For 9 films with (110) faces that contain tellurium we calculated the ionisation energy and minimum direct gap with HSE06, using VASP 6.6.1. The results are collected in the table below. The structures were not relaxed in this step but had already been optimised with PBE.

```
crystal	crystal structure	film	ionisation energy (eV)	minimum direct gap (eV)
BaTe(110)	rock salt	7.5 Å	4.04	1.572
Sn4PbTe5(110)	I4/mmm	9.7 Å	4.50	0.780
GaCuTe2(110)	I-42d	8.6 Å	5.34	1.768
HgTe(110)	zinc blende	11.8 Å	5.35	0.902
Zn3TeSe2(110)	–	12 Å, Te at the surface	5.67	2.269
CdTe(110)	zinc blende	4.7 Å	5.90	2.712
ZnTe(110)	zinc blende	4.4 Å	5.94	3.206
LiInTe2(110)	I-42d	6.9 Å	6.03	2.430
MgTe(110)	zinc blende	6.9 Å	6.24	3.125
```

At 6.24 eV, the ionisation energy of MgTe(110) is the highest in the set. The lowest value, 4.04 eV, belongs to BaTe(110). A larger minimum direct gap is, on the whole, accompanied by a higher ionisation energy. BaTe(110) and Sn4PbTe5(110) depart from this pattern: with 1.572 eV against 0.780 eV, BaTe(110) has the larger minimum direct gap, yet its ionisation energy of 4.04 eV is lower than the 4.50 eV found for Sn4PbTe5(110).